Results for films that contain rhodium: work function, density of states near the Fermi level, surface energy and maximum atomic spin moment

The table below lists the work function, density of states near the Fermi level, surface energy and maximum atomic spin moment of 9 films that contain rhodium, calculated with PBE in GPAW.

| crystal | crystal structure | film | work function (eV) | DOS within 0.2 eV of the Fermi level (states/eV per atom) | surface energy (J/m²) | max. spin moment of an atom (μB) |
|---|---|---|---|---|---|---|
| Co2RhRu(110) | P4/mmm | 3.7 Å | 4.75 | 1.677 | 2.44 | 1.7 |
| Co2Rh(010) | Immm | 9.0 Å | 4.66 | 1.388 | 2.32 | 2.0 |
| CoRh(11-20) | WC type | 9.3 Å | 4.48 | 1.255 | 2.27 | 2.1 |
| Fe2CoRh(001) | Cmcm | 6.2 Å | 4.80 | 0.720 | 2.04 | 3.0 |
| Al2CoRh(110) | P4/mmm | 6.2 Å | 4.79 | 0.564 | 1.95 | 0.5 |
| FeRh(110) | CsCl type | 10.6 Å | 4.76 | 0.860 | 1.86 | 3.2 |
| CuRh2(101) | I4/mcm | 9.1 Å | 4.62 | 1.746 | 1.46 | 0.2 |
| FeRh2Sb(100) | I4/mmm | 4.0 Å | 4.51 | 1.166 | 1.42 | 2.9 |
| CoRhAs(010) | Pnma | 3.8 Å | 4.67 | 1.248 | 1.38 | 1.5 |

The surface energy was highest for Co2RhRu(110) (2.44 J/m²) and lowest for CoRhAs(010) (1.38 J/m²). Sorting the crystals by surface energy did not bring the density of states near the Fermi level into any clear order.